For 15 crystals of space group R3m that contain antimony, the lattice parameter a and lattice thermal conductivity at 300 K were calculated with PET-MAD-S 1.6 using UPET 0.3.1. The values are given below.

| crystal | a (Å) | lattice thermal conductivity at 300 K (W/(m K)) |
|---|---|---|
| B5SbAsP3 | 3.346 | 157 |
| B2SbAs | 3.551 | 257 |
| Ga5SbAsP3 | 3.972 | 21 |
| Al5SbAsP3 | 3.986 | 29 |
| Ga7Sb2As4P | 4.079 | 19 |
| Al7Sb2As4P | 4.087 | 30 |
| Ga5Sb3P2 | 4.146 | 17 |
| Al5Sb3P2 | 4.163 | 24 |
| Al4Sb3As | 4.282 | 31 |
| Ga7Sb6As | 4.293 | 22 |
| Al3GaSb4 | 4.365 | 34 |
| In7Sb2As4P | 4.372 | 10 |
| Al3GaInSb5 | 4.413 | 17 |
| InAlSb2 | 4.491 | 15 |
| GaIn6Sb7 | 4.584 | 11 |

The lowest lattice thermal conductivity at 300 K is obtained for In7Sb2As4P (10 W/(m K)) and the highest lattice thermal conductivity at 300 K for B2SbAs (257 W/(m K)). Where a crystal has a larger lattice parameter a than another, its lattice thermal conductivity at 300 K is in most cases lower. A counterexample is given by Al3GaSb4 and Ga5SbAsP3. Although Al3GaSb4 has the larger lattice parameter a (4.365 Å against 3.972 Å), a higher lattice thermal conductivity at 300 K is obtained for it (34 W/(m K) against 21 W/(m K)). A further exception is found for Al4Sb3As and Ga7Sb2As4P: Al4Sb3As has the larger lattice parameter a of the two (4.282 Å against 4.079 Å), yet its lattice thermal conductivity at 300 K is higher (31 W/(m K) against 19 W/(m K)). A steady decrease in lattice thermal conductivity at 300 K is seen when one element is replaced by the next one down its group: Al7Sb2As4P 30 W/(m K), Ga7Sb2As4P 19 W/(m K), In7Sb2As4P 10 W/(m K).